### Crystals of space group P6_3/mmc: density, reflectance at 589 nm and volume per atom from calculation

All values of density, reflectance at 589 nm and volume per atom in this table come from PBEsol calculations performed with VASP 6.6.1 on 6 crystals of space group P6_3/mmc.

| crystal | density (g/cm³) | reflectance at 589 nm (%) | volume per atom (Å³) |
|---|---|---|---|
| AlCuO2 | 5.127 | 22 | 9.92 |
| AlCuS2 | 3.520 | 28 | 18.24 |
| AlCuSe2 | 4.752 | 31 | 21.71 |
| HgS | 7.731 | 27 | 24.99 |
| HgSe | 8.268 | 32 | 28.07 |
| HgTe | 8.072 | 41 | 33.76 |

Among these crystals, HgTe has the highest reflectance at 589 nm, 41 %, and AlCuO2 the lowest reflectance at 589 nm, 22 %. Moving to entries with a larger volume per atom, one usually finds that the reflectance at 589 nm is higher as well.

This does not hold for HgS compared with AlCuS2. With a larger volume per atom, 24.99 Å³ versus 18.24 Å³, HgS nonetheless has a lower reflectance at 589 nm, 27 % versus 28 %. A mean reflectance at 589 nm of 33 % is found for the 3 entries that contain mercury, while the remaining entries give 27 %.